# Results for crystals of three elements: mean nearest-neighbour distance and minimum optical phonon frequency

Listed below are 11 crystals of three elements with their mean nearest-neighbour distance and minimum optical phonon frequency, as obtained from CHGNet 0.3.0 calculations in the chgnet package.

<table>
<tr><th>crystal</th><th>mean nearest-neighbour distance (Å)</th><th>min. optical phonon at Γ (cm⁻¹)</th></tr>
<tr><td>BAsO4 (I-4)</td><td>1.52</td><td>170.36</td></tr>
<tr><td>MnInNi2 (Heusler)</td><td>2.62</td><td>95.63</td></tr>
<tr><td>Mg3CdO4 (Pm)</td><td>2.02</td><td>80.57</td></tr>
<tr><td>SrZrO3 (P4mm)</td><td>2.19</td><td>61.70</td></tr>
<tr><td>InCoF4 (P-43m)</td><td>1.99</td><td>−54.63</td></tr>
<tr><td>ZrHfO2 (P321)</td><td>2.18</td><td>−61.32</td></tr>
<tr><td>WPbO5 (I4mm)</td><td>1.89</td><td>−108.02</td></tr>
<tr><td>CsGeBr3 (cubic perovskite)</td><td>3.03</td><td>−122.23</td></tr>
<tr><td>WGeO5 (Pmma)</td><td>1.91</td><td>−182.76</td></tr>
<tr><td>MnCuF4 (Cmmm)</td><td>2.05</td><td>−235.25</td></tr>
<tr><td>Fe2SbO5 (I4_1/amd)</td><td>1.96</td><td>−410.02</td></tr>
</table>

Within this set of crystals, the minimum optical phonon frequency cannot be inferred from the mean nearest-neighbour distance, since no clear connection between the two is present. Among the listed crystals, the minimum optical phonon frequency of BAsO4 is highest and that of Fe2SbO5 is lowest, with 170.36 cm⁻¹ and −410.02 cm⁻¹ respectively. The mean nearest-neighbour distance of Mg3CdO4 is 2.02 Å and that of MnCuF4 is 2.05 Å, so the two are close in this respect. Their minimum optical phonon frequency, however, is 80.57 cm⁻¹ and −235.25 cm⁻¹ respectively.

In the phonon table, imaginary frequencies are listed as negative values. A negative entry indicates that the structure is not stable in this form.